This table holds calculated values of the density and elastic constant C44 for 16 crystals of space group P-3m1. The calculations were done in the unnamed code at the rVV10 level.

```
crystal	density (g/cm³)	C44 (GPa)
FeH2O2	3.55	25.82
NiH2O2	3.90	32.28
NbSn3S8	4.21	8.29
Sc2Ge2Se5	4.77	15.01
HgGe2Br6	5.06	5.93
ZrSn3Se8	5.56	8.80
SnPb2I6	5.66	9.26
Ta3NbS8	6.18	13.85
NbPt3S8	6.47	16.48
NbTeSe	6.53	13.29
Pt3SnS8	6.58	19.62
GeBi2Sb2Te7	6.63	28.48
In2GeBi2Te7	6.69	11.50
MoTeSe	7.01	13.96
BiTe	7.70	26.22
TaWSe4	8.50	10.01
```

For the elastic constant C44, the two extremes are NiH2O2, at 32.28 GPa, and HgGe2Br6, at 5.93 GPa. The density does not follow the elastic constant C44 in any clear way across this table.